Calculated mean nearest-neighbour distance, shear modulus and lattice parameter c for crystals of space group R-3m that contain platinum

Below are mean nearest-neighbour distance, shear modulus and lattice parameter c for 6 crystals of space group R-3m that contain platinum. All numbers come from PBE calculations run in VASP 6.6.1.

<table>
<tr><th>crystal</th><th>mean nearest-neighbour distance (Å)</th><th>shear modulus (GPa)</th><th>c (Å)</th></tr>
<tr><td>Hf3PtS8</td><td>2.4874</td><td>25</td><td>17.282</td></tr>
<tr><td>PtPb3S8</td><td>2.5332</td><td>18</td><td>18.071</td></tr>
<tr><td>AuPt</td><td>2.8481</td><td>45</td><td>14.239</td></tr>
<tr><td>Zr3PtS8</td><td>2.4977</td><td>22</td><td>17.228</td></tr>
<tr><td>PtSn3S8</td><td>2.4890</td><td>26</td><td>17.816</td></tr>
<tr><td>Ti3PtS8</td><td>2.4257</td><td>26</td><td>17.169</td></tr>
</table>

Broadly, where the shear modulus is higher, the lattice parameter c is smaller. PtSn3S8 and Zr3PtS8 go against this: PtSn3S8 has the higher shear modulus (26 GPa against 22 GPa), yet its lattice parameter c is larger, 17.816 Å against 17.228 Å. No steady trend in shear modulus appears down the group in Ti3PtS8 26 GPa, Zr3PtS8 22 GPa, Hf3PtS8 25 GPa. Of all entries, AuPt has the highest shear modulus (45 GPa) and PtPb3S8 the lowest (18 GPa).